### Change in volume per atom and distance to the site's neighbours across a set of point defects in crystals that contain silicon

The table below collects the change in volume per atom and distance to the site's neighbours of 10 point defects in crystals that contain silicon, all of them calculated with PBE in VASP.

| crystal | crystal structure | defect | change in volume (%) | mean distance to neighbours (Å) |
|---|---|---|---|---|
| Si11Ge | P-4m2 | 9.09% Al | 2.26 | 2.4930 |
| NiMoSi | half-Heusler | As-doped, cell of 24 atoms | 0.77 | 2.4621 |
| Si3Ge2C3 | Cmm2 | 16.7% P | -0.81 | 1.9895 |
| Si3SnC4 | R3m | In-doped, cell of 32 atoms | -0.20 | 2.1512 |
| SiGe2C3 | Cm | Sb-doped, cell of 36 atoms | 1.86 | 2.2342 |
| RhSi | P2_13 | Sb-doped, cell of 32 atoms | 2.36 | 2.6336 |
| Si3Ge7 | R3m | P-doped, cell of 40 atoms | 0.32 | 2.4619 |
| Si6GeC5 | P31m | 5.56% Bi | 4.03 | 2.3256 |
| SiGeO4 | I-4 | Ga-doped, cell of 30 atoms | 2.81 | 1.8448 |
| ZrTiSi2 | Pmn2_1 | 12.5% Hf | -0.24 | 2.7691 |

In this table the distance to the site's neighbours does not follow the change in volume per atom in any evident manner. A mean distance to the site's neighbours of 2.2248 Å is found for the 6 crystals that contain germanium, and of 2.5040 Å for the rest.